Calculated data: minimum direct gap and mean nearest-neighbour distance of 13 films with (100) faces. Method: PBE. Program: VASP 6.6.1.

| crystal | crystal structure | film | minimum direct gap (eV) | mean nearest-neighbour distance (Å) |
|---|---|---|---|---|
| Pb5Te4Se(100) | C2/m | 6.6 Å | 0.65 | 2.9761 |
| RbCuTe(100) | P4/nmm | 9.4 Å | 0.67 | 2.8532 |
| Pb5SeS4(100) | C2/m | 6.2 Å | 0.80 | 2.7460 |
| In4SeS5(100) | C2 | 9.7 Å | 0.87 | 2.5617 |
| Zn4HgTeSe4(100) | Imm2 | 8.4 Å | 1.13 | 2.4844 |
| Pb3TeSe2(100) | Immm | 4.5 Å | 1.20 | 2.8949 |
| Al2GaAs3(100) | I-4m2 | 10.0 Å | 1.29 | 2.4666 |
| Cd2SeS(100) | Pmn2_1 | 8.6 Å | 1.51 | 2.5467 |
| Cd3Se2S(100) | Imm2 | 6.5 Å | 1.54 | 2.5631 |
| Zr3Ti2O10(100) | – | 9 Å, Ti at the surface | 1.67 | 1.9783 |
| TiO2(100) | P4_2/mnm | 11.6 Å | 2.03 | 1.8875 |
| Mg5Te2S3(100) | I-4m2 | 8.6 Å | 2.14 | 2.5185 |
| Sr2TiSnO6(100) | P4/mbm | 8.5 Å | 2.18 | 2.0507 |

The minimum direct gap mostly runs against the mean nearest-neighbour distance. A larger mean nearest-neighbour distance tends to mean a smaller minimum direct gap. Cd3Se2S(100) goes against this: its mean nearest-neighbour distance is larger than that of Zn4HgTeSe4(100) (2.5631 Å against 2.4844 Å), yet its minimum direct gap is larger (1.54 eV against 1.13 eV).